This record gives calculated volume per atom and minimum direct gap for 9 crystals of space group P4_32_12. The calculations were run in VASP with PBEsol. The mean atomic mass column was taken from the formula, not from the calculations.

```
crystal   volume per atom (Å³)  minimum direct gap (eV)  mean atomic mass (u)
Ba3Sn2                    38.0                     0.57                129.88
Cu2S                      14.2                     0.97                 53.05
HgP2                      22.6                     1.16                 87.51
Na2Zn2O3                  12.8                     1.26                 32.11
ZnP2                      19.3                     1.47                 42.44
CdP2                      22.9                     1.53                 58.12
TeO2                      14.4                     2.93                 53.20
C                          5.6                     5.46                 12.01
CO2                        7.6                     6.65                 14.67
```

In most cases, the crystals with the higher mean atomic mass showed the smaller minimum direct gap. TeO2 and Na2Zn2O3 went against this trend. TeO2 had the higher mean atomic mass of the two (53.20 u against 32.11 u), yet its minimum direct gap was larger: 2.93 eV against 1.26 eV.